**Summary of density of states near the Fermi level and work function for films that contain niobium**

This memo covers 9 films that contain niobium. Their density of states near the Fermi level and work function were calculated with GPAW using PBE, and the results are tabulated below.

\begin{tabular}{lrrrr}
\hline
crystal & crystal structure & film & DOS within 0.2 eV of the Fermi level (states/eV per atom) & work function (eV) \\
\hline
Nb2WMo(010) & Cmm2 & 6.9 Å & 1.11 & 4.624 \\
TaNb3O8(010) & Cmmm & 7.0 Å & 0.59 & 3.936 \\
TaNbSi2(010) & Amm2 & 9.8 Å & 0.51 & 4.011 \\
TiNbGe4(010) & Amm2 & 7.4 Å & 0.51 & 4.477 \\
NbC(110) & zinc blende & 5.1 Å & 0.55 & 3.901 \\
TiNbSiGe(010) & Cm & 7.2 Å & 0.77 & 4.161 \\
Nb4AlTe8(001) & F-43m & 5.6 Å & 0.98 & 4.809 \\
TaNb(010) & Cmme & 7.0 Å & 1.45 & 4.669 \\
Ta3Nb2Si10(0001) & – & 11 Å, Nb at the surface & 0.73 & 4.080 \\
\hline
\end{tabular}

A higher density of states near the Fermi level tends to go with a larger work function, although not in every case. TaNb3O8(010) and TiNbGe4(010) are an exception: the density of states near the Fermi level of TaNb3O8(010) is higher (0.59 states/eV per atom against 0.51 states/eV per atom), but its work function of 3.936 eV is smaller than that of TiNbGe4(010) (4.477 eV). For the 3 entries that contain silicon, the mean work function is 4.084 eV. The remaining entries have a mean of 4.403 eV. Nb4AlTe8(001) shows the largest work function in the table, at 4.809 eV, whilst NbC(110) shows the smallest, at 3.901 eV.